**Results for crystals of two elements: density and volume per atom**

This table gives computed density and volume per atom for 9 crystals of two elements. The calculations used PBE as implemented in VASP. The calculations do not produce the mean atomic mass. We obtain it from the formula of each crystal.

```
crystal             density (g/cm³)  volume per atom (Å³)  mean atomic mass (u)
MgO (I-4m2)                     2.7                 12.19                  20.2
CdC3 (P4/mmm)                   5.6                 11.09                  37.1
Si2Ge (P4_2/mnm)                3.3                 21.47                  42.9
CaCo (zinc blende)              2.6                 32.19                  49.5
Sc3As (Immm)                    4.1                 21.44                  52.4
TiTe2 (rutile)                  5.9                 28.67                 101.0
GaSb2 (rutile)                  5.9                 29.55                 104.4
BiO (zinc blende)               8.6                 21.81                 112.5
Rb2Re (P6/mmm)                  6.4                 31.12                 119.0
```

In most cases, the crystals with a higher density also have a higher mean atomic mass. CdC3 and CaCo run against this trend. CdC3 has the higher density (5.6 g/cm³ against 2.6 g/cm³). Yet its mean atomic mass is lower (37.1 u against 49.5 u). Density is mean atomic mass over volume per atom. For CaCo, the mean atomic mass is larger than for CdC3, but the volume per atom is also larger, 32.19 Å³ against 11.09 Å³. The volume difference dominates. Hence CaCo is the less dense crystal.